## Table: lattice parameter a and formation energy, crystals with the cubic Laves structure

For each of 7 crystals with the cubic Laves structure, the lattice parameter a and formation energy were calculated with SevenNet-0, using SevenNet 0.13.0, and are entered in the table.

| crystal | a (Å) | formation energy (eV/atom) |
|---|---|---|
| MgAu2 | 7.794 | -0.343 |
| ScFe2 | 6.959 | -0.358 |
| GdNi2 | 7.195 | -0.404 |
| KBi2 | 9.608 | -0.317 |
| KPb2 | 9.613 | -0.197 |
| GdZn2 | 7.767 | -0.328 |
| Au2Bi | 8.108 | -0.003 |

The largest lattice parameter a in the table is that of KPb2 (9.613 Å), the smallest that of ScFe2 (6.959 Å). Where the lattice parameter a is larger, the formation energy tends to be higher as well. MgAu2 goes against this: its lattice parameter a is larger than that of GdZn2 (7.794 Å against 7.767 Å), yet its formation energy of -0.343 eV/atom is lower than the -0.328 eV/atom of GdZn2.